### Crystals of two elements: longitudinal speed of sound, density and volume per atom

This table holds longitudinal speed of sound, density and volume per atom of 9 crystals of two elements. Each value is a BLYP+D3(BJ) result from SIESTA.

```
crystal               longitudinal speed of sound (km/s)  density (g/cm³)  volume per atom (Å³)
Mg2Si (antifluorite)                                8.10            2.091                  20.3
Sr2Si (antifluorite)                                4.11            3.169                  35.5
Mg3As2 (P-3m1)                                      5.41            3.666                  20.2
Ba2Si (antifluorite)                                3.06            4.009                  41.8
Mg3Sb2 (P-3m1)                                      4.37            4.207                  25.0
MgTe (rock salt)                                    4.71            4.994                  25.3
Mg3Bi2 (P-3m1)                                      3.40            6.074                  26.8
ZnTe (P6_222)                                       4.12            6.368                  25.2
HgTe (P3_221)                                       2.67            9.503                  28.7
```

The table shows a tendency: a larger volume per atom goes mostly with a lower longitudinal speed of sound. The tendency does not always hold. For Mg2Si, the volume per atom is larger than for Mg3As2 (20.3 Å³ against 20.2 Å³), and still its longitudinal speed of sound is higher (8.10 km/s against 5.41 km/s). The longitudinal speed of sound ranges from 2.67 km/s for HgTe to 8.10 km/s for Mg2Si.